This table holds calculated values of work function and density of states near the Fermi level for 11 films that contain titanium. The calculations used WC and were run in Quantum ESPRESSO. All crystals entered the calculations in structures previously relaxed with r2SCAN.

```
crystal        crystal structure    film  work function (eV)  DOS within 0.2 eV of the Fermi level (states/eV per atom)
TiC(001)               rock salt  12.9 Å                4.58                                                       0.14
TiAl2(001)              I4_1/amd  18.1 Å                4.30                                                       0.45
TiGe2(010)                  Fddd  10.7 Å                4.62                                                       0.52
TiVCN(110)                P4/mmm  10.4 Å                3.79                                                       0.59
TiSb2(101)                I4/mcm  10.8 Å                4.31                                                       0.66
TiAlNi2(110)             Heusler   8.2 Å                4.29                                                       0.72
TiMoSi2(100)              Pmn2_1   7.9 Å                4.38                                                       0.73
TiCoSiGe(100)             Pmn2_1   7.6 Å                4.53                                                       0.75
TiAu4(110)                  I4/m   9.1 Å                5.03                                                       0.76
Ti2Mo3(100)                 C2/m  12.7 Å                3.49                                                       1.16
TiMo(010)                   Cmmm   6.9 Å                4.74                                                       1.23
```

Knowing the density of states near the Fermi level of a crystal here says little about its work function.